Calculations with PBE in Quantum ESPRESSO gave density of states near the Fermi level, maximum atomic spin moment and degree of spin polarisation near the Fermi level for 9 crystals of three elements. The table collects the results. Before these calculations, all structures were relaxed with PBEsol. No calculation enters the mean atomic mass. It is fixed by the composition.

```
crystal                    mean atomic mass (u)  DOS within 0.2 eV of the Fermi level (states/eV per atom)  max. spin moment of an atom (μB)  degree of spin polarisation (%)
CoNiPd (P3m1)                             74.68                                                        1.2                              1.90                               72
AlCo2Ni (C2/m)                            50.89                                                        1.2                              1.38                               63
FeBiBr (Pmn2_1)                          114.91                                                        0.7                              2.30                               45
Fe2CoPt2 (I4mm)                          112.16                                                        0.7                              2.78                               38
Cr2AlAs (P2_1)                            51.47                                                        0.9                              1.23                               16
RuPbO3 (cubic perovskite)                 71.25                                                        0.5                              0.80                                9
Co3Ni3Ru2 (P-4m2)                         69.38                                                        1.5                              1.46                                8
Co6WMo (P-6m2)                            79.17                                                        0.7                              0.37                                8
Mn6NiIr (P4/mmm)                          72.57                                                        1.3                              0.64                                6
```

In most pairs of crystals, the one with the larger maximum atomic spin moment also has the higher degree of spin polarisation near the Fermi level. One exception is Fe2CoPt2. Its maximum atomic spin moment of 2.78 μB exceeds the 1.90 μB of CoNiPd. Its degree of spin polarisation near the Fermi level, 38 %, is nevertheless lower than the 72 % of CoNiPd. The tendency also fails for Co3Ni3Ru2 and Cr2AlAs. Co3Ni3Ru2 has the larger maximum atomic spin moment, with 1.46 μB compared with 1.23 μB. Its degree of spin polarisation near the Fermi level of 8 % is nonetheless lower than the value of 16 % for Cr2AlAs. The maximum atomic spin moment ranges from 0.37 μB for Co6WMo to 2.78 μB for Fe2CoPt2.